The table lists the effective hole mass and minimum direct gap of 8 crystals that contain nitrogen, calculated with r2SCAN in VASP. The values of mean atomic mass were taken from the formulas and were not part of the computed results.

| crystal | structure | mean atomic mass (u) | hole mass (mₑ) | minimum direct gap (eV) |
|---|---|---|---|---|
| YAlN2 | P3m1 | 36.0 | 1.808 | 2.94 |
| As3N5 | Imm2 | 36.9 | 1.388 | 2.09 |
| Hf3N2O3 | Cmcm | 76.4 | 0.989 | 3.94 |
| Ga3In2B3N8 | Pm | 36.5 | 0.644 | 0.74 |
| Al2In3BN6 | P3m1 | 41.1 | 0.463 | 0.96 |
| Sc2BN3 | P-3m1 | 23.8 | 0.452 | 2.02 |
| YSc5N6 | Pmmm | 33.1 | 0.350 | 0.37 |
| YScAl2N4 | P4/mmm | 30.5 | 0.337 | 0.87 |

The minimum direct gap ranged from 0.37 eV for YSc5N6 to 3.94 eV for Hf3N2O3. On the whole, the effective hole mass and the minimum direct gap rose together: crystals whose effective hole mass was larger mostly also had a larger minimum direct gap. Compared with Sc2BN3, Ga3In2B3N8 had a larger effective hole mass (0.644 mₑ against 0.452 mₑ) but a smaller minimum direct gap (0.74 eV against 2.02 eV), contrary to the trend. A mean minimum direct gap of 1.09 eV was found for the 3 crystals that contain scandium, against 2.13 eV for the others.